## Calculated minimum direct gap, density and formation energy of crystals of space group C2 that contain sulfur

Below are 15 crystals of space group C2 that contain sulfur. Their minimum direct gap, density and formation energy were calculated with PBEsol. The program was VASP. Calculations of this kind do not show whether all of these crystals can be made. Some of them exist only on paper.

| crystal | minimum direct gap (eV) | density (g/cm³) | formation energy (eV/atom) |
|---|---|---|---|
| Ga3In5S8 | 0.97 | 4.7 | -0.4516 |
| ZnCu2SiSe2S2 | 0.82 | 4.8 | -0.4829 |
| Ga2Cu2TeS3 | 0.58 | 5.0 | -0.4857 |
| V2ZnCdS7 | 0.51 | 3.4 | -0.4921 |
| SiS2 | 2.38 | 2.0 | -0.5206 |
| Zn2Cu4SiGeS8 | 0.91 | 4.3 | -0.5415 |
| ZnAlInTe2S2 | 0.94 | 4.7 | -0.5647 |
| AlGaCu2Se2S2 | 0.88 | 4.7 | -0.6211 |
| Li2In2Te3S | 1.38 | 4.6 | -0.6607 |
| Al2Ag2SeS3 | 1.63 | 4.3 | -0.7114 |
| MgGa2Se2S2 | 2.22 | 3.9 | -0.8366 |
| MgZn4CdS6 | 1.99 | 4.0 | -0.8731 |
| Li2Ga2TeS3 | 2.49 | 3.6 | -0.9061 |
| HfTiSe2S2 | 1.66 | 4.5 | -0.9887 |
| Si3SO8 | 4.65 | 2.5 | -2.2837 |

Ga3In5S8 has the highest formation energy, with -0.4516 eV/atom. Si3SO8 has the lowest, with -2.2837 eV/atom. Crystals with a larger minimum direct gap mostly have a lower formation energy. Not every pair follows the trend. For SiS2, the minimum direct gap is 2.38 eV and the formation energy is -0.5206 eV/atom. For Li2In2Te3S, they are 1.38 eV and -0.6607 eV/atom. So SiS2 has the larger minimum direct gap but the higher formation energy.